Calculated band gap and density of crystals that contain scandium

Calculated with PBE in Quantum ESPRESSO, the band gap and density of 8 crystals that contain scandium are collected in the table below.

```
crystal     structure  band gap (eV)  density (g/cm³)
La2YScO6           R3            4.4            5.660
Y3ScIn4O12         R3            2.6            5.870
Mg2ScNbO6      P4/mmm            1.0            3.681
ScInPd2       Heusler            0.0            8.647
Sc2Pt3Si2        Pbam            0.0           10.682
ScZr3N4         Pm-3m            0.0            6.509
ScAuGe         P4/nmm            0.0            7.852
ScTaGe4          F222            0.0            8.295
```

As a general tendency, a larger band gap goes with a lower density in this table. Compare La2YScO6 with Mg2ScNbO6. The band gap of La2YScO6 is larger (4.4 eV against 1.0 eV), yet its density (5.660 g/cm³) is higher than that of Mg2ScNbO6 (3.681 g/cm³). The highest density in the table belongs to Sc2Pt3Si2 (10.682 g/cm³), the lowest to Mg2ScNbO6 (3.681 g/cm³).